The 17 crystals of space group P4/mmm in the table below were treated with AM05 in Elk, and their calculated density of states near the Fermi level and Fermi velocity are listed. The crystal structures used in these calculations had previously been relaxed with r2SCAN.

| crystal | DOS within 0.2 eV of the Fermi level (states/eV per atom) | mean Fermi velocity (×10⁵ m/s) |
|---|---|---|
| In2Cu | 0.4 | 11.489 |
| SrAgO2 | 0.2 | 8.067 |
| Nb2CN | 0.4 | 7.817 |
| In2Ni | 0.5 | 7.182 |
| In2Rh | 0.5 | 6.994 |
| CdSnTeSe | 0.2 | 6.727 |
| SrCuO2 | 0.2 | 6.600 |
| NbPtMo2 | 1.0 | 4.951 |
| NiRuSi2 | 0.3 | 4.745 |
| In2Co | 0.7 | 4.698 |
| NbPtRu2 | 0.8 | 4.455 |
| CoRuSi2 | 0.5 | 3.865 |
| NbPtRh2 | 0.7 | 3.713 |
| TiAl | 0.9 | 3.620 |
| IrRuSi2 | 0.6 | 3.550 |
| NbCu2Pt | 1.2 | 3.047 |
| SrLiO2 | 0.9 | 2.373 |

In general, the Fermi velocity tends to be lower where the density of states near the Fermi level is higher. NbPtMo2 and IrRuSi2 depart from this pattern: with 1.0 states/eV per atom against 0.6 states/eV per atom, NbPtMo2 has the higher density of states near the Fermi level, yet its Fermi velocity of 4.951 ×10⁵ m/s is higher than the 3.550 ×10⁵ m/s found for IrRuSi2. A further exception is In2Ni: its density of states near the Fermi level of 0.5 states/eV per atom is higher than that of NiRuSi2 (0.3 states/eV per atom), yet its Fermi velocity, 7.182 ×10⁵ m/s, is higher than the 4.745 ×10⁵ m/s found for NiRuSi2. Crystals that contain indium, of which there are 4, show a mean Fermi velocity of 7.591 ×10⁵ m/s, against 4.887 ×10⁵ m/s for the rest of the table.